For 11 films that contain cobalt, the surface energy and mean nearest-neighbour distance have been calculated with MACE-MPA-0, using MACE. The results are collected in the table below.

| crystal | crystal structure | film | surface energy (J/m²) | mean nearest-neighbour distance (Å) |
|---|---|---|---|---|
| VCoSi(110) | half-Heusler | 11.5 Å | 2.06 | 2.31 |
| YCoCuP2(100) | I-4m2 | 5.8 Å | 1.40 | 2.36 |
| ThGa4Co(110) | Cmcm | 4.0 Å | 1.12 | 2.48 |
| CoNiS2(10-10) | P-3m1 | 5.8 Å | 0.39 | 2.27 |
| AlCoCu(100) | I4mm | 5.7 Å | 1.97 | 2.43 |
| Al2CoCu(110) | P4/mmm | 10.2 Å | 1.47 | 2.45 |
| CoCu3(11-20) | R-3m | 6.2 Å | 1.71 | 2.44 |
| CoPdSiGe(110) | P4mm | 7.0 Å | 0.73 | 2.37 |
| CoCu2(110) | I4/mmm | 6.9 Å | 1.64 | 2.43 |
| VCo2MoSi2(100) | Pmn2_1 | 7.1 Å | 2.81 | 2.33 |
| Ta2Co(101) | I4/mcm | 7.6 Å | 2.54 | 2.50 |

Within this set of crystals, the surface energy gives no reliable indication of the mean nearest-neighbour distance.